# Crystals of space group Fm-3m that contain chlorine compared by mean nearest-neighbour distance and shear modulus

None of the values below were measured. The mean nearest-neighbour distance and shear modulus of these 7 crystals of space group Fm-3m that contain chlorine were calculated with PET-OMat-S in UPET.

```
crystal     mean nearest-neighbour distance (Å)  shear modulus (GPa)
Rb2TaCl6                                 2.6952                 5.54
VMoCl2F6                                 2.2079                16.56
K2PtCl6                                  2.6104                 7.60
K6MnCl8                                  2.8858                 8.80
Na6MnCl8                                 2.7088                12.20
Li6VBr2Cl6                               2.5721                14.57
Li6MnCl8                                 2.5575                17.04
```

Looking at mean nearest-neighbour distance alone, K6MnCl8 leads with 2.8858 Å, and VMoCl2F6 trails with 2.2079 Å. As a rule, the shear modulus falls as the mean nearest-neighbour distance rises in this table. K6MnCl8 and Rb2TaCl6 go against this tendency. K6MnCl8 has the larger mean nearest-neighbour distance (2.8858 Å against 2.6952 Å), yet its shear modulus is higher than that of Rb2TaCl6: 8.80 GPa compared with 5.54 GPa. The comparison of Na6MnCl8 with K2PtCl6 runs against the trend as well. Although Na6MnCl8 has the larger mean nearest-neighbour distance (2.7088 Å versus 2.6104 Å), the shear modulus of Na6MnCl8, at 12.20 GPa, is higher than the 7.60 GPa found for K2PtCl6.